Calculated formation energy, density and lattice parameter c of crystals of space group P-6 that contain germanium

Calculated values of formation energy, density and lattice parameter c follow for 7 crystals of space group P-6 that contain germanium. Method: AM05. Program: VASP 6.6.1.

```
crystal      formation energy (eV/atom)  density (g/cm³)  c (Å)
Ti3Co3SiGe2                     -0.7368              7.0  3.729
Ta3Co3Si2Ge                     -0.6092             11.8  3.630
Nb3Co3Si2Ge                     -0.6410              8.1  3.634
Ti3Co3Si2Ge                     -0.8169              6.5  3.668
Hf3Co3Si2Ge                     -0.8325             11.0  3.783
Zr3Co3Si2Ge                     -0.8399              7.4  3.812
Pd6Si2Ge                        -0.7368             10.0  3.427
```

As a rule, though with exceptions, a crystal with a higher formation energy here has a smaller lattice parameter c. One exception: Nb3Co3Si2Ge has a higher formation energy than Pd6Si2Ge, -0.6410 eV/atom against -0.7368 eV/atom, but a larger lattice parameter c, 3.634 Å against 3.427 Å.